Outward shift of the neighbours and density of states near the Fermi level computed for gold vacancies

The table lists outward shift of the neighbours and density of states near the Fermi level for 10 gold vacancies, calculated with PBE in VASP 6.6.1.

```
crystal     crystal structure                                                                                       defect  mean outward shift of neighbours (Å)  DOS within 0.4 eV of the Fermi level (states/eV per atom)
MgBe4Au3                   R3                                                                 Au vacancy, cell of 31 atoms                                -0.047                                                      0.227
MnAlAu2               Heusler                                                                 Au vacancy, cell of 31 atoms                                -0.051                                                      0.419
AlAu2                  I4/mmm                                                                 Au vacancy, cell of 26 atoms                                -0.058                                                      0.288
Al5AuW2                P4/mmm                                                                 Au vacancy, cell of 31 atoms                                -0.075                                                      0.308
Cu2AuSn                  Amm2                                                                 Au vacancy, cell of 31 atoms                                -0.100                                                      0.318
AuSn                NiAs type                                                                 Au vacancy, cell of 31 atoms                                -0.106                                                      0.369
Au2Bi             cubic Laves                                                                 Au vacancy, cell of 23 atoms                                -0.109                                                      0.289
InAu2BiSb2                R3m                                                   Au vacancy (8-fold site), cell of 23 atoms                                -0.177                                                      0.455
AuSb2                    Pa-3                                                                 Au vacancy, cell of 23 atoms                                -0.205                                                      0.477
La2Au3Sb                 Pmm2  Au vacancy (next to 1 Au and 2 Sb), +1% biaxial strain in the (001) plane, cell of 23 atoms                                -0.208                                                      0.649
```

Of all entries, the Au vacancy in MgBe4Au3 has the largest outward shift of the neighbours and the Au vacancy in La2Au3Sb the smallest outward shift of the neighbours, at -0.047 Å and -0.208 Å. As the outward shift of the neighbours rises, the density of states near the Fermi level mostly falls.

The Au vacancy in MnAlAu2 is an exception: its outward shift of the neighbours is larger than that of the Au vacancy in Au2Bi (-0.051 Å against -0.109 Å), yet its density of states near the Fermi level is higher (0.419 states/eV per atom against 0.289 states/eV per atom). For the Au vacancy in AuSb2 the outward shift of the neighbours is -0.205 Å and the density of states near the Fermi level 0.477 states/eV per atom, for the Au vacancy in La2Au3Sb they are -0.208 Å and 0.649 states/eV per atom. Similar outward shift of the neighbours, clearly different density of states near the Fermi level.